In this section we turn to 16 crystals of space group R3m that contain phosphorus, whose formation energy and volume per atom were calculated with PET-MAD-S 1.6+D3(BJ) using UPET 0.3.1 and are set out in the table below. Unlike the other columns, the mean atomic mass requires no calculation of this kind, since it is fixed by the formula alone.

```
crystal     mean atomic mass (u)  formation energy (eV/atom)  volume per atom (Å³)
SnPbP2                      97.0                      0.0250                 31.08
In8As5P3                    86.6                     -0.3604                 26.97
Zn2PI                       72.2                     -0.4579                 25.04
Ga8As5P3                    64.1                     -0.4617                 21.46
Ga7Sb4P3                    76.3                     -0.2656                 24.65
Ga5Sb2P3                    68.5                     -0.3236                 23.13
AlGa3TlP5                   59.5                     -0.3879                 21.34
ZnAlPS                      38.8                     -0.9016                 19.73
In5Sb2P3                    91.1                     -0.2472                 28.71
AlIn4P5                     64.1                     -0.4136                 24.29
SnPbBiP                    141.5                      0.0924                 37.30
In5Sb3P2                   100.1                     -0.2143                 30.56
Be2PI                       44.0                     -0.3481                 20.06
AlGa3As3P                   61.5                     -0.4927                 21.83
AlGa3In3P7                  57.0                     -0.4434                 22.27
AlGaSbP                     62.4                     -0.3634                 24.11
```

The volume per atom broadly follows the mean atomic mass, so that crystals whose mean atomic mass is higher tend to have a volume per atom that is larger too. A departure from this tendency is seen for Ga8As5P3 and AlGa3In3P7. Of the two, Ga8As5P3 has the higher mean atomic mass, 64.1 u compared with 57.0 u, whereas its volume per atom, 21.46 Å³, is smaller than the 22.27 Å³ of AlGa3In3P7.